**Calculated formation energy and volume per atom of crystals of space group Pmm2**

The table lists the formation energy and volume per atom of 9 crystals of space group Pmm2, which I calculated with r2SCAN in the unnamed code. Unlike the other columns, the mean atomic mass follows directly from the formula.

```
crystal      formation energy (eV/atom)  mean atomic mass (u)  volume per atom (Å³)
MnCd3Se4                        -0.8084                 88.51                27.861
MgZn2Se3                        -1.0407                 65.33                23.891
ZrHfTi2S8                       -1.5553                 51.83                23.358
AlGa3As3P                       -0.5171                 61.49                22.150
Hf2Ti5NbSi8                     -0.4848                 57.12                15.596
Pd2PtRuSi8                      -0.3069                 61.14                15.550
TiCo2RuSi8                      -0.3251                 40.96                13.970
PtRu11                           0.0036                108.90                13.633
NiRu11                           0.0370                 97.54                13.293
```

The largest volume per atom I found is that of MnCd3Se4 (27.861 Å³). The smallest volume per atom is that of NiRu11 (13.293 Å³). Crystals with a larger volume per atom mostly have a lower formation energy. One exception is MnCd3Se4: its volume per atom is larger than that of ZrHfTi2S8 (27.861 Å³ against 23.358 Å³), yet its formation energy is higher (-0.8084 eV/atom against -1.5553 eV/atom). The 4 crystals that contain ruthenium have a mean volume per atom of 14.111 Å³, the others one of 22.571 Å³.